PBEsol calculations in the unnamed plane-wave code supplied the ionisation energy and electron affinity of the 12 films with (110) faces in the following table.

| crystal | crystal structure | film | ionisation energy (eV) | electron affinity (eV) |
|---|---|---|---|---|
| Cs2PtBr6(110) | Fm-3m | 7.5 Å | 6.4 | 4.735 |
| HfCu2Se3(110) | C2/m | 11.2 Å | 5.3 | 4.564 |
| GaP(110) | – | 10 Å, P at the surface | 5.3 | 4.468 |
| Ge3Sn(110) | C2/m | 8.0 Å, H-capped | 4.7 | 3.643 |
| YSc2N3(110) | I4/mmm | 6.9 Å | 3.2 | 3.162 |
| Cs2PtH3F3(110) | Fmm2 | 12.4 Å | 5.5 | 2.995 |
| MgF2(110) | rutile | 13.1 Å | 8.9 | 2.982 |
| LaH3(110) | Fm-3m | 11.7 Å | 2.5 | 1.860 |
| SrCl2(110) | fluorite | 7.3 Å | 6.0 | 1.546 |
| C(110) | diamond | 13.8 Å, H-capped | 3.0 | 0.958 |
| SrF2(110) | fluorite | 10.2 Å | 6.5 | 0.873 |
| KF(110) | rock salt | 15.0 Å | 5.6 | 0.816 |

The electron affinity and the ionisation energy show no evident connection here. The 4 crystals that contain fluorine have a mean ionisation energy of 6.6 eV, the remainder one of 4.5 eV.